Results: shear modulus, bulk modulus and density of crystals of space group Pmm2

For 11 crystals of space group Pmm2, we calculated the shear modulus, bulk modulus and density with PET-OMat-S in UPET, and the results are collected below.

| crystal | shear modulus (GPa) | bulk modulus (GPa) | density (g/cm³) |
|---|---|---|---|
| Sr2Mn2SiGe | 18 | 36.70 | 4.2 |
| CuAuSb | 15 | 91.25 | 11.1 |
| Al6Co2CuPt3 | 56 | 165.64 | 9.5 |
| V2SnPbH2 | 37 | 79.23 | 8.8 |
| ZrHfH2 | 21 | 116.92 | 8.8 |
| Fe2CoNi3Pd2 | 81 | 133.88 | 9.5 |
| CaTi2PbO6 | 37 | 68.47 | 5.4 |
| HfSi5Ge2C4 | 42 | 131.02 | 4.9 |
| NbCo2Ni | 83 | 178.70 | 8.9 |
| MnCoNi3Pt3 | 90 | 173.38 | 13.9 |
| Ti2V3Mo3 | 39 | 175.14 | 7.4 |

- The shear modulus ranges from 15 GPa for CuAuSb up to 90 GPa for MnCoNi3Pt3.
- Crystals with a higher shear modulus mostly show a higher bulk modulus as well, with some exceptions.
- Comparing Fe2CoNi3Pd2 and Ti2V3Mo3 shows an exception. The shear modulus is higher for Fe2CoNi3Pd2 (81 GPa) than for Ti2V3Mo3 (39 GPa). The bulk modulus, however, is lower for Fe2CoNi3Pd2 (133.88 GPa) than for Ti2V3Mo3 (175.14 GPa).
- Of the crystals in the table, 3 contain nickel. Their mean shear modulus is 85 GPa, while that of the others is 33 GPa.